# Elastic constant C33, band gap and longitudinal speed of sound of crystals that contain sulfur

This entry gives elastic constant C33, band gap and longitudinal speed of sound for 12 crystals that contain sulfur. The values come from PBEsol calculations in GPAW.

```
crystal            C33 (GPa)  band gap (eV)  longitudinal speed of sound (km/s)
ZnCu2SiS4 (I-4)          122           1.57                               5.856
Na3AsS4 (P-42_1c)         41           1.36                               3.697
AlCd2AgS4 (I-42m)         80           1.26                               4.567
Ba3As2S8 (P-3m1)         102           0.82                               3.861
BaTiSO2 (P4/mmm)         212           0.50                               6.553
InCd2CuS4 (I-42m)         88           0.26                               4.474
Ge2SeS (R-3m)            115           0.00                               5.143
GeSnSeS (P3m1)            33           0.00                               3.051
Hg3TeS2 (I-4m2)           61           0.00                               3.018
Hg4TeSe2S (P-42m)         60           0.00                               2.941
Cd2Hg2SeS3 (P3m1)         90           0.00                               3.508
TiS (I4_1md)             262           0.00                               8.188
```

The highest longitudinal speed of sound is that of TiS, at 8.188 km/s. The lowest longitudinal speed of sound is that of Hg4TeSe2S, at 2.941 km/s. There is a tendency here. Crystals with a higher elastic constant C33 usually have a higher longitudinal speed of sound. Ba3As2S8 goes against this: its elastic constant C33 is higher than that of AlCd2AgS4 (102 GPa against 80 GPa), yet its longitudinal speed of sound is lower (3.861 km/s against 4.567 km/s). Hg3TeS2 and Na3AsS4 also break the trend. Hg3TeS2 has the higher elastic constant C33 (61 GPa against 41 GPa), but its longitudinal speed of sound of 3.018 km/s is lower than the 3.697 km/s of Na3AsS4. The 3 crystals that contain mercury have a mean longitudinal speed of sound of 3.156 km/s. The others have a mean longitudinal speed of sound of 5.043 km/s.